Crystals that contain niobium: density of states near the Fermi level, density and volume per atom

Below are the density of states near the Fermi level, density and volume per atom of 8 crystals that contain niobium. They were calculated with rev-vdW-DF2. The program was Quantum ESPRESSO. The formula of each crystal gives its mean atomic mass. No calculation is involved in that value.

| crystal | structure | mean atomic mass (u) | DOS within 0.2 eV of the Fermi level (states/eV per atom) | density (g/cm³) | volume per atom (Å³) |
|---|---|---|---|---|---|
| NbN | WC type | 53.46 | 0.115 | 8.2 | 10.859 |
| NbBSe | R-3m | 60.90 | 0.251 | 6.7 | 15.046 |
| NbWS4 | P-6m2 | 67.50 | 0.436 | 6.0 | 18.623 |
| NbWSe4 | Cm | 98.77 | 0.517 | 7.8 | 21.104 |
| NbMoSe4 | P-6m2 | 84.12 | 0.472 | 6.6 | 21.273 |
| TiNbTe2Se2 | P3m1 | 92.32 | 0.701 | 6.2 | 24.898 |
| NbPI | P-6m2 | 83.59 | 0.922 | 5.5 | 25.310 |
| NbSbI | P-6m2 | 113.86 | 0.630 | 7.4 | 25.665 |

As a rule, a higher density of states near the Fermi level goes with a larger volume per atom in this table. NbWSe4 and NbMoSe4 go against this tendency. The density of states near the Fermi level of NbWSe4 is higher, at 0.517 states/eV per atom against 0.472 states/eV per atom. Yet its volume per atom is smaller, at 21.104 Å³ against 21.273 Å³. No crystal in the table has a volume per atom above that of NbSbI, which is 25.665 Å³. None has a volume per atom below that of NbN, which is 10.859 Å³.